**Minimum direct gap, refractive index, formation energy and minimum optical phonon frequency in a set of crystals that contain aluminium**

The table below gives the minimum direct gap, refractive index, formation energy and minimum optical phonon frequency of 10 crystals that contain aluminium, calculated with r2SCAN in the unnamed plane-wave code.

```
crystal,structure,minimum direct gap (eV),long-wavelength refractive index,formation energy (eV/atom),min. optical phonon at Γ (cm⁻¹)
Zn2AlInO5,P6_3/mmc,2.147,1.95,-2.1421,31
AlAgSe2,P3m1,1.587,2.86,-0.6458,42
La2AlInO6,R-3,5.044,2.10,-3.1648,47
ZnAlSbTe,R3m,1.623,3.01,-0.4089,48
ScAlSb2O6,R3m,3.766,2.13,-2.3905,72
NbAlO4,P-1,3.350,2.04,-2.9853,87
NbAlO4,Pbcn,3.311,2.24,-3.0761,91
ZnAlNO,Pmc2_1,2.895,2.04,-1.6945,106
BeAl2SiP4,I-42m,1.629,2.83,-0.5711,173
Al3GaO6,R-3,5.807,1.78,-2.9123,179
```

At 5.807 eV, the minimum direct gap of Al3GaO6 is the largest in the set. At the other end is AlAgSe2, with 1.587 eV. Crystals with a larger minimum direct gap tend to have a lower formation energy.

For ScAlSb2O6 and NbAlO4 (Pbcn), the relation is reversed. The minimum direct gap of ScAlSb2O6 is larger (3.766 eV against 3.311 eV), but its formation energy is higher (-2.3905 eV/atom against -3.0761 eV/atom). The mean minimum direct gap is 3.760 eV among the 7 crystals that contain oxygen and 1.613 eV among those that do not. These results say nothing about whether each crystal can actually be made. Some are known only from calculations.